Calculations with SevenNet-0+D3(BJ) in SevenNet supplied the volume per atom, transverse speed of sound and Poisson's ratio shown for the 12 crystals that contain aluminium in this table.

```
crystal       structure  volume per atom (Å³)  transverse speed of sound (km/s)  Poisson's ratio
Ba2TaAlO6         Fm-3m                 12.83                              3.43           0.2679
AlInO3               R3                 10.62                              3.57           0.3149
AlGaIn2O6         P-6m2                 11.42                              3.40           0.3273
AlInCu2O4          P2/m                 11.94                              2.66           0.3741
Sc3AlIn2N6         C2/m                 11.19                              3.98           0.3026
TaNbAl2O8            Cm                 11.97                              3.69           0.3258
La2ScAlO6          C2/m                 12.05                              3.16           0.3343
ScAl2InO6            R3                 10.09                              4.22           0.2832
YAlO3              Imma                 10.21                              4.10           0.2972
AlGa3Sb2As2        P3m1                 25.52                              1.93           0.3448
AlGa2InSbAs3        R3m                 25.42                              1.89           0.3477
Na3AlGeSe          Ima2                 24.22                              1.74           0.3268
```

Of the crystals in the table, ScAl2InO6 has the highest transverse speed of sound, at 4.22 km/s, and Na3AlGeSe has the lowest, at 1.74 km/s. Sorting the table by transverse speed of sound shows the volume per atom changing in the opposite direction in most cases, if not in all. Compare Ba2TaAlO6 with AlInCu2O4. The former has the higher transverse speed of sound, 3.43 km/s against 2.66 km/s, but its volume per atom is larger, 12.83 Å³ against 11.94 Å³. TaNbAl2O8 and AlGaIn2O6 likewise run against the tendency, since TaNbAl2O8 combines the higher transverse speed of sound of the two, 3.69 km/s versus 3.40 km/s, with a volume per atom of 11.97 Å³ that is larger than the 11.42 Å³ found for AlGaIn2O6. Averaged over the 8 crystals that contain oxygen, the transverse speed of sound is 3.53 km/s, against 2.38 km/s for the rest.